## Calculated lattice parameter c, formation energy, density and lattice parameter b for crystals of space group C222 that contain gold

This covers 7 crystals of space group C222 that contain gold. For each one the table gives lattice parameter c, formation energy, density and lattice parameter b, calculated with PBEsol in GPAW.

| crystal | c (Å) | formation energy (eV/atom) | density (g/cm³) | b (Å) |
|---|---|---|---|---|
| In8CuAu | 6.295 | -0.06 | 8.4 | 11.9307 |
| AuPdSn8 | 6.422 | -0.21 | 8.6 | 11.5605 |
| CuAuSn8 | 6.442 | -0.07 | 8.4 | 11.5886 |
| AuPdSn4Sb4 | 6.512 | -0.11 | 8.5 | 11.7651 |
| CdAuSn8 | 6.572 | -0.05 | 8.2 | 11.7814 |
| CdAuPb8 | 6.940 | 0.01 | 11.4 | 11.9717 |
| Al8Cu2AgAu | 8.701 | -0.13 | 5.6 | 8.6007 |

Al8Cu2AgAu has the smallest lattice parameter b here, 8.6007 Å. At the other end is CdAuPb8, with 11.9717 Å. If you sort by formation energy, the lattice parameter b mostly rises along with it. A higher formation energy tends to mean a larger lattice parameter b. The trend breaks for CuAuSn8 and AuPdSn4Sb4. Their formation energies are -0.07 eV/atom and -0.11 eV/atom, their lattice parameters b 11.5886 Å and 11.7651 Å. So CuAuSn8 has the higher formation energy but a smaller lattice parameter b. Of these crystals, 3 contain copper. Their mean lattice parameter b is 10.7067 Å, against 11.7697 Å for the rest.